The table lists the bulk modulus, lattice parameter b and density of 8 crystals of space group Pm that contain germanium, calculated with PET-OMat-S in UPET 0.3.1.

| crystal | bulk modulus (GPa) | b (Å) | density (g/cm³) |
|---|---|---|---|
| TiCoNi2Ge4 | 117 | 3.5998 | 7.34 |
| HfSi3Ge2C2 | 117 | 3.0532 | 5.89 |
| Pd2Pt2Si3Ge | 149 | 3.6152 | 10.10 |
| Zr4Pd3PtSiGe3 | 152 | 4.0003 | 9.06 |
| Si4GePbN8 | 154 | 3.0438 | 4.96 |
| Pt3RuSiGe3 | 160 | 3.6459 | 12.08 |
| CoNiSiGe | 160 | 3.2297 | 7.14 |
| Ni5Pt3Si7Ge | 163 | 3.4728 | 8.76 |

On the whole, a larger lattice parameter b goes with a higher density. TiCoNi2Ge4 and Ni5Pt3Si7Ge depart from this pattern. The lattice parameter b is larger for TiCoNi2Ge4 (3.5998 Å) than for Ni5Pt3Si7Ge (3.4728 Å), yet the density of TiCoNi2Ge4, at 7.34 g/cm³, is lower than the 8.76 g/cm³ found for Ni5Pt3Si7Ge. No crystal here exceeds Zr4Pd3PtSiGe3 in lattice parameter b, and none falls below Si4GePbN8. The 4 crystals that contain platinum have a mean lattice parameter b of 3.6836 Å, the others one of 3.2316 Å. These calculations leave open whether all the crystals can be made, and a number of them exist only on paper.